Results for crystals that contain sulfur: minimum direct gaps

CP2K was used with LDA to calculate the minimum direct gaps of 19 crystals that contain sulfur. The table gives the results. The crystal structures were relaxed beforehand with PBE. Unlike the other columns, the mean atomic mass is fixed by the formula. It was not calculated.

| crystal | structure | mean atomic mass (u) | minimum direct gap (eV) |
|---|---|---|---|
| La2ZrS2N2 | P-6m2 | 66 | 0.15 |
| Zn5Te2Se2S | R3m | 77 | 0.20 |
| Pb2SeS | P4mm | 131 | 0.29 |
| Zn6Te5S | Cm | 89 | 0.62 |
| Ge5Te3SeS | Cm | 86 | 0.65 |
| Ge5Te4S | Cm | 91 | 0.67 |
| CdS | P6_3mc | 72 | 0.73 |
| Fe2SbAsS2 | Pc | 62 | 0.73 |
| Al4InCuS8 | R3m | 39 | 0.97 |
| Zr2As3PS12 | Pm | 46 | 0.98 |
| MgZn4Se4S | R3m | 63 | 1.09 |
| KScTeS | R3m | 61 | 1.23 |
| In2SeS | Pmn2_1 | 85 | 1.30 |
| ZnS | P6_3mc | 49 | 1.73 |
| Al2CS | R3m | 25 | 1.78 |
| Al4SiGeS10 | Pmn2_1 | 33 | 1.89 |
| K3SbS4 | Cmc2_1 | 46 | 1.93 |
| La4MgS6O | P6_3mc | 66 | 2.82 |
| ZnSO4 | Pnma | 27 | 3.64 |

In most pairs of crystals, the one with the higher mean atomic mass has the smaller minimum direct gap. La4MgS6O is an exception. Its mean atomic mass is higher than that of Al4InCuS8, 66 u against 39 u. Yet its minimum direct gap is larger, 2.82 eV against 0.97 eV. The minimum direct gap is largest for ZnSO4 and smallest for La2ZrS2N2. The values are 3.64 eV and 0.15 eV.